## Mean nearest-neighbour distance, band gap and density of crystals that contain cadmium

Calculated mean nearest-neighbour distance, band gap and density for 20 crystals that contain cadmium (PBEsol, VASP). Mean atomic mass comes straight from the formula, not from the calculations.

```
crystal          structure  mean nearest-neighbour distance (Å)  mean atomic mass (u)  band gap (eV)  density (g/cm³)
RbCdCl3             P6_3mc                                2.808                 60.85          3.453              3.6
CdSi2GeO7               C2                                1.706                 32.11          3.095              4.9
TiCdB2O6               R-3                                1.533                 27.79          2.760              4.6
Zn4CdS5               P3m1                                2.337                 53.42          1.414              4.4
MgCdSe2               Amm2                                2.589                 73.66          1.324              4.5
Y2CdSe4              P-6m2                                2.683                 86.59          1.075              4.5
MgZn4CdTe6              Cm                                2.656                 96.99          1.072              5.4
HfCd2SnO6             P4/m                                2.112                 61.80          1.009              8.2
Cd2PbSe3             I-4m2                                2.696                111.49          0.897              5.9
HfCd2Cu4SnS8          Amm2                                2.332                 64.54          0.403              5.2
CdCuAgSiTe4            I-4                                2.601                102.79          0.265              5.9
EuCd2Ag3              Cmmm                                2.888                116.73          0.000              9.0
BaLaCd4              F-43m                                3.212                120.98          0.000              7.5
Mn5CdS              P4/mmm                                2.390                 59.88          0.000              7.6
La6InCdC2           P4/mmm                                2.793                108.47          0.000              6.5
CdCu2SnTe4            Aem2                                2.601                108.58          0.000              6.1
CdAuSb        half-Heusler                                2.838                143.71          0.000             10.2
Li2CdAg3             P-3m1                                2.691                 74.98          0.000              7.7
CdGeN2                 R3m                                1.925                 53.26          0.000              6.6
Ba2CdTeS6             I4/m                                2.651                 70.70          0.000              4.6
```

- The 3 crystals that contain oxygen have a mean band gap of 2.288 eV, the others one of 0.583 eV.
- There is a general tendency here for a larger band gap to go with a lower density.
- HfCd2SnO6 goes against this: its band gap is larger than that of Ba2CdTeS6 (1.009 eV against 0.000 eV), yet its density of 8.2 g/cm³ is higher than the 4.6 g/cm³ of Ba2CdTeS6.